**Crystals that contain sulfur: calculated densities of states near the Fermi level**

For 9 crystals that contain sulfur, the densities of states near the Fermi level given below were obtained from WC calculations performed with FLEUR MaX-R8.1. The crystal structures had previously been relaxed with rev-vdW-DF2. Only the mean atomic mass is taken directly from the formula rather than from the calculations.

```
crystal           DOS within 0.2 eV of the Fermi level (states/eV per atom)  mean atomic mass (u)
Re2TeSe2S (P3m1)                                                        0.8                 115.0
TaMoTe2S2 (P3m1)                                                        0.6                  99.4
NbWTeS3 (P3m1)                                                          0.5                  83.4
ReWTeS3 (P3m1)                                                          0.4                  99.0
TaWTeS3 (P3m1)                                                          0.4                  98.1
Hg2SeS (Amm2)                                                           0.4                 128.1
TiWSeS3 (P3m1)                                                          0.3                  67.8
TiSeS (P3m1)                                                            0.2                  53.0
Ga2Ge2S5 (P-3m1)                                                        0.1                  49.4
```

For most of the crystals, a higher mean atomic mass goes together with a higher density of states near the Fermi level. One departure from the trend involves ReWTeS3 and NbWTeS3: ReWTeS3 has the higher mean atomic mass of the two (99.0 u versus 83.4 u) but the lower density of states near the Fermi level (0.4 states/eV per atom versus 0.5 states/eV per atom).